Calculated values of density of states near the Fermi level and volume per atom for crystals that contain ruthenium

The following table holds the density of states near the Fermi level and volume per atom of 16 crystals that contain ruthenium. Each value was obtained from a revTPSS calculation in VASP.

```
crystal             DOS within 0.2 eV of the Fermi level (states/eV per atom)  volume per atom (Å³)
Nb3Al3Ru2 (Pmm2)                                                          0.6                15.568
RuSi2 (fluorite)                                                          0.7                14.873
RuMo (CsCl type)                                                          1.8                14.765
Ti3Al3Ru2 (Pmm2)                                                          0.8                14.670
GaRu3 (Cu3Au type)                                                        1.5                13.669
GaRu (CsCl type)                                                          0.9                13.346
LiGa2Ru (Heusler)                                                         0.4                13.312
VRu (CsCl type)                                                           1.6                13.220
Al4NiPtRu2 (R-3m)                                                         0.4                13.010
Ni3RuSi2Ge2 (Pm)                                                          0.2                12.797
TaCo3Ru3W (P4mm)                                                          0.8                12.795
Al3Ni3Ru2 (Pmm2)                                                          0.9                12.256
NiRu (R-3m)                                                               1.3                12.006
CoNiRu (Cm)                                                               1.2                11.576
TiRuCN (R3m)                                                              0.7                 9.998
RuB4 (Pnnm)                                                               0.2                 8.105
```

Within this set, knowing the density of states near the Fermi level of a crystal says little about its volume per atom. At 15.568 Å³, the volume per atom of Nb3Al3Ru2 is the largest in the table. At the other end stands RuB4, with 8.105 Å³.